Formation energy and mean nearest-neighbour distance of crystals that contain selenium

This table holds 12 crystals that contain selenium. For each one it gives the formation energy and mean nearest-neighbour distance, as calculated with PBE in Quantum ESPRESSO. Keep in mind that these calculations do not show whether every crystal can be made. Some exist only on paper.

| crystal | structure | formation energy (eV/atom) | mean nearest-neighbour distance (Å) |
|---|---|---|---|
| TiCdSeC | Pmm2 | -0.101 | 2.190 |
| Mg2Cd2TeSe3 | Cm | -0.853 | 2.648 |
| PdSe | NiAs type | -0.255 | 2.663 |
| Cd4Te2SeS | C2/m | -0.354 | 2.856 |
| Hg4TeSe3 | P-43m | -0.178 | 2.744 |
| SnSe | rock salt | -0.436 | 3.028 |
| InAgSe2 | P4/mmm | -0.284 | 2.812 |
| Sc2GaInSe6 | R3 | -1.005 | 2.660 |
| Cd4Hg4Te6SeS | Pmm2 | -0.308 | 2.756 |
| HgSnSe2 | R-3m | -0.255 | 2.955 |
| Be3Cd4Te6Se | R3m | -0.351 | 2.585 |
| Sn4SeS7 | R3m | -0.358 | 2.615 |

The mean nearest-neighbour distance does not follow the formation energy in any clear way here. SnSe has the largest mean nearest-neighbour distance in the table, 3.028 Å. TiCdSeC has the smallest, 2.190 Å.